Longitudinal speed of sound, mean nearest-neighbour distance, elastic constant C12 and Young's modulus of crystals that contain arsenic from calculation

The table lists the longitudinal speed of sound, mean nearest-neighbour distance, elastic constant C12 and Young's modulus of 10 crystals that contain arsenic, calculated with PBE in GPAW.

| crystal | longitudinal speed of sound (km/s) | mean nearest-neighbour distance (Å) | C12 (GPa) | Young's modulus (GPa) |
|---|---|---|---|---|
| K2Ca2BiAs (P4mm) | 3.137 | 3.20 | 4 | 24.9 |
| In4AsP3 (P-43m) | 4.515 | 2.59 | 43 | 77.1 |
| Al2BiAs (P-4m2) | 4.189 | 2.59 | 21 | 72.0 |
| AlIn2As3 (P3m1) | 4.313 | 2.57 | 36 | 72.6 |
| HfTl2As2S6 (P-3) | 2.937 | 2.49 | 27 | 34.9 |
| Al3As2P (P3m1) | 6.340 | 2.43 | 45 | 105.6 |
| ZnSiAs2 (I-42d) | 5.221 | 2.42 | 46 | 104.9 |
| InBAs2 (P-4m2) | 4.888 | 2.30 | 33 | 107.0 |
| GaBSbAs (R3m) | 5.217 | 2.25 | 36 | 132.5 |
| AlBAs2 (P3m1) | 6.212 | 2.20 | 40 | 141.1 |

Crystals with a higher longitudinal speed of sound tend to have a higher Young's modulus as well. Compared with GaBSbAs, Al3As2P has a higher longitudinal speed of sound (6.340 km/s against 5.217 km/s) but a lower Young's modulus (105.6 GPa against 132.5 GPa), contrary to the trend. Values of the longitudinal speed of sound lie between 2.937 km/s, for HfTl2As2S6, and 6.340 km/s, for Al3As2P.